The table lists 7 point defects in crystals that contain lead with their maximum shift of a host atom, gap between filled and empty levels and outward shift of the neighbours. All values come from LDA calculations run in CP2K 2026.2.

| crystal | crystal structure | defect | max. shift of a host atom (Å) | gap between filled and empty levels (eV) | mean outward shift of neighbours (Å) |
|---|---|---|---|---|---|
| Pb5Te4Se | I4/mmm | Pb-on-Te antisite (site 1 of 2), cell of 30 atoms | 0.207 | 0.000 | -0.017 |
| Pb4Te3Se | R-3m | Se-on-Te antisite (site 2 of 2), cell of 32 atoms | 0.104 | 0.248 | -0.099 |
| CdPb3Te2Se2 | R-3m | Se-on-Pb antisite (next to 6 Se), cell of 32 atoms | 0.348 | 0.224 | -0.131 |
| PbTe | I4/mmm | Pb vacancy, +1% biaxial strain in the (001) plane, cell of 31 atoms | 0.074 | 0.000 | 0.053 |
| Pb2SeS | R-3m | Pb-on-Se antisite, cell of 28 atoms | 0.093 | 0.000 | 0.038 |
| SnPbO2 | P4/nmm | Sn-on-Pb antisite, +1.6% biaxial strain in the (001) plane, cell of 32 atoms | 0.070 | 0.761 | -0.070 |
| CaTi2PbO6 | P4mm | Pb-on-Ti antisite (site 1 of 2), cell of 40 atoms | 0.124 | 1.938 | 0.104 |

Does the outward shift of the neighbours follow the gap between filled and empty levels? In this table, not in any clear way. Take the 4 crystals that contain selenium as one group. Their gap between filled and empty levels averages 0.118 eV. Everything else averages 0.900 eV.